Covered here: 11 crystals that contain arsenic, each with its density of states near the Fermi level and mean nearest-neighbour distance as calculated by r2SCAN in VASP 6.6.1.

| crystal | DOS within 0.2 eV of the Fermi level (states/eV per atom) | mean nearest-neighbour distance (Å) |
|---|---|---|
| Ga2SbAs (P3m1) | 0.018 | 2.5125 |
| CsPb4As3 (P4/mmm) | 0.186 | 3.1348 |
| Al4SbAsN2 (P-42m) | 0.226 | 2.1007 |
| ScAl2GaAs4 (P4/mmm) | 0.297 | 2.6369 |
| Ga3AsP2 (P-3m1) | 0.415 | 2.5551 |
| In4BSb4As (R-3m) | 0.478 | 2.8216 |
| PdSiAs (half-Heusler) | 0.500 | 2.5836 |
| MgGeAs2 (R-3m) | 0.508 | 2.6775 |
| W3As4 (I4/mmm) | 0.525 | 2.6190 |
| GaAs (rock salt) | 0.529 | 2.6633 |
| VNiAs (half-Heusler) | 0.718 | 2.4195 |

Values of density of states near the Fermi level range from 0.018 states/eV per atom for Ga2SbAs up to 0.718 states/eV per atom for VNiAs. No clear relation between density of states near the Fermi level and mean nearest-neighbour distance appears in this table. Crystals that contain antimony, 3 in all, reach a mean density of states near the Fermi level of 0.241 states/eV per atom. The remaining ones come to 0.460 states/eV per atom.